# Effective electron mass and mean nearest-neighbour distance of crystals of three elements

Below are 15 crystals of three elements. For each, effective electron mass and mean nearest-neighbour distance were computed with PBE in SIESTA.

| crystal | structure | electron mass (mₑ) | mean nearest-neighbour distance (Å) |
|---|---|---|---|
| Ga2PCl | Pmn2_1 | 0.409 | 2.46 |
| CsBrF | I4/mmm | 1.504 | 2.60 |
| ZrGe3O8 | C222 | 0.361 | 1.95 |
| ZrSi5C6 | P3m1 | 0.767 | 1.93 |
| SiCO4 | F-43m | 0.934 | 1.42 |
| Y3ReO8 | Cmcm | 1.800 | 2.04 |
| CsMgF3 | cubic perovskite | 0.439 | 2.31 |
| ScB3N4 | Cm | 1.100 | 1.56 |
| YCuO2 | R-3m | 0.689 | 1.96 |
| CaHfO3 | cubic perovskite | 0.505 | 2.22 |
| Zr2HfO6 | C2 | 0.619 | 1.96 |
| CsCaF3 | cubic perovskite | 0.451 | 2.48 |
| Y2Se2S | P-6m2 | 0.796 | 2.77 |
| AlGa3O6 | R3 | 0.247 | 1.93 |
| TaO2F | P4_2/mmc | 0.544 | 1.96 |

No crystal in the table exceeds Y3ReO8 in effective electron mass, at 1.800 mₑ. None falls below AlGa3O6, at 0.247 mₑ. Across these rows, mean nearest-neighbour distance and effective electron mass vary without a clear pattern. Of the crystals, 3 contain yttrium. Their mean effective electron mass is 1.095 mₑ, against 0.657 mₑ for the others.